A look at volume per atom and density across crystals of two elements

Here are 14 crystals of two elements, and for each one we've got the volume per atom and density, computed with PBE using the unnamed plane-wave code.

```
crystal    structure  volume per atom (Å³)  density (g/cm³)
SrAl3           P4mm                 22.38            3.126
HfSi4         P4/mmm                 29.02            3.328
Ba2Br         P4/mmm                 48.42            4.053
BAs           I4_1md                 17.24            4.129
Te2Br3         P-3m1                 36.91            4.454
LiSe2       fluorite                 19.84            4.600
HfC5            Immm                 13.72            4.812
In3Se     Cu3Au type                 27.48            6.397
RhC3          I4/mmm                  8.65            6.671
Nb3B5          P-62m                 10.18            6.785
Nb3As2          R-3m                 18.51            7.689
Sn2Pb         I4/mmm                 29.34            8.387
BiAs2    cubic Laves                 23.22            8.553
TaPb2         I4/mmm                 23.61           13.959
```

The range of volume per atom runs from 8.65 Å³ for RhC3 up to 48.42 Å³ for Ba2Br. There's no obvious trend connecting density with volume per atom in these data. Density is the mean atomic mass divided by the volume per atom. With mass in u and volume in Å³, multiply by 1.6605 to get g/cm³. Ba2Br and BAs show that matching density doesn't mean matching volume per atom: 4.053 g/cm³ and 4.129 g/cm³ for density, but 48.42 Å³ and 17.24 Å³ for volume per atom.